## Computed mean nearest-neighbour distance and ionisation energy of selected films that contain tellurium

For 9 films that contain tellurium, mean nearest-neighbour distance and ionisation energy were computed at the r2SCAN level using VASP and are summarized in the table.

| crystal | crystal structure | film | mean nearest-neighbour distance (Å) | ionisation energy (eV) |
|---|---|---|---|---|
| SnPb4TeS4(11-20) | R3m | 6.3 Å | 2.6723 | 4.614 |
| BaTeS2(100) | P-42_1m | 10.8 Å | 2.6291 | 5.331 |
| HgCdTe2(11-20) | R3m | 4.7 Å | 2.7627 | 5.410 |
| Cd2HgTe2S(010) | Imm2 | 8.9 Å | 2.6570 | 5.426 |
| Ca2TeSe(11-20) | R3m | 4.7 Å | 2.7978 | 5.572 |
| InTlTe2(100) | I4/mcm | 12.6 Å | 3.0115 | 5.604 |
| Cd2HgTeS2(11-20) | P3m1 | 4.3 Å | 2.5251 | 5.810 |
| MgTe(11-20) | wurtzite | 11.5 Å | 2.7512 | 6.137 |
| Rb2TeCl6(111) | Fm-3m | 12.2 Å | 2.7621 | 6.283 |

The largest mean nearest-neighbour distance is found for InTlTe2(100), the smallest mean nearest-neighbour distance for Cd2HgTeS2(11-20). No clear relation between mean nearest-neighbour distance and ionisation energy is apparent in this set.